Films with (110) faces: density of states near the Fermi level and work function

Below are calculated density of states near the Fermi level and work function for 7 films with (110) faces. Method: optB88-vdW, program: SIESTA 5.4.2. Structures: relaxed earlier with PBE, then used as they were.

```
crystal        crystal structure   film  DOS within 0.2 eV of the Fermi level (states/eV per atom)  work function (eV)
Co2RhRu(110)              P4/mmm  7.4 Å                                                      1.718                 4.8
TiTa3(110)                 Fm-3m  4.7 Å                                                      1.284                 4.1
Fe(110)                      bcc  4.0 Å                                                      1.181                 4.8
MnFeNi2(110)                Pmmm  4.2 Å                                                      0.932                 4.4
FeRh(110)              CsCl type  6.4 Å                                                      0.865                 4.8
MnAl2Cu(110)              P4/mmm  4.0 Å                                                      0.531                 4.3
AlGeAsSe(110)             P4/mmm  5.5 Å                                                      0.218                 4.5
```

There is no clear trend linking work function to density of states near the Fermi level among these crystals. For the 3 crystals that contain iron, the work function averages 4.7 eV. The others average 4.4 eV.